## Crystals that contain tellurium: band gaps

This table covers 7 crystals that contain tellurium. Its columns hold the band gaps, which we obtain from revM11 calculations in VASP. The structures come from an earlier relaxation with r2SCAN. The formula fixes the mean atomic mass, so no calculation enters it.

<table>
<tr><th>crystal</th><th>structure</th><th>mean atomic mass (u)</th><th>band gap (eV)</th></tr>
<tr><td>HgCdTe2</td><td>P-4m2</td><td>142</td><td>4.46</td></tr>
<tr><td>CdTe</td><td>zinc blende</td><td>120</td><td>5.43</td></tr>
<tr><td>ZnAg2GeTe4</td><td>I-4</td><td>108</td><td>4.80</td></tr>
<tr><td>Tl2TeS4</td><td>I4/m</td><td>95</td><td>6.31</td></tr>
<tr><td>MgZn3Te4</td><td>P3m1</td><td>91</td><td>6.48</td></tr>
<tr><td>InTlTeS4</td><td>I-4</td><td>82</td><td>6.65</td></tr>
<tr><td>In2TeS4</td><td>I4/m</td><td>69</td><td>7.31</td></tr>
</table>

On the whole, the crystals with the higher mean atomic mass have the smaller band gap. Compare CdTe and ZnAg2GeTe4. The mean atomic mass of CdTe is higher, 120 u against 108 u, but its band gap is larger: 5.43 eV against 4.80 eV. Splitting the table, we find a mean band gap of 6.76 eV among the 3 crystals that contain sulfur and 5.29 eV among the remaining ones. We find the largest band gap for In2TeS4, at 7.31 eV, and the smallest band gap for HgCdTe2, at 4.46 eV.